## Calculated formation energy, density and mean nearest-neighbour distance of crystals that contain indium

Collected here are the formation energy, density and mean nearest-neighbour distance of 8 crystals that contain indium, as obtained from r2SCAN calculations in VASP.

| crystal | formation energy (eV/atom) | density (g/cm³) | mean nearest-neighbour distance (Å) |
|---|---|---|---|
| In4Ni3Sn (P4mm) | −0.057 | 8.643 | 2.76 |
| ScGa2In3N6 (C2) | −0.347 | 7.401 | 2.19 |
| InB5Sb5As (Cm) | 0.365 | 5.997 | 2.26 |
| GaIn5Sb6 (P-4m2) | −0.224 | 5.557 | 2.80 |
| AlGaInBiSb4 (I-4) | −0.045 | 5.516 | 2.76 |
| Al2InAs2N (Imm2) | −0.442 | 4.687 | 2.26 |
| Sc2AlInO6 (P-6m2) | −3.128 | 4.628 | 2.00 |
| ZnAlInTe2S2 (C2) | −0.746 | 4.502 | 2.42 |

At one end of the range lies InB5Sb5As, with a formation energy of 0.365 eV/atom. At the other lies Sc2AlInO6, with −3.128 eV/atom. In most cases, a crystal with a higher density also has a higher formation energy. For ScGa2In3N6 and AlGaInBiSb4 the tendency does not hold. With 7.401 g/cm³, the density of ScGa2In3N6 is higher than the 5.516 g/cm³ of AlGaInBiSb4, yet its formation energy, −0.347 eV/atom, is lower than −0.045 eV/atom.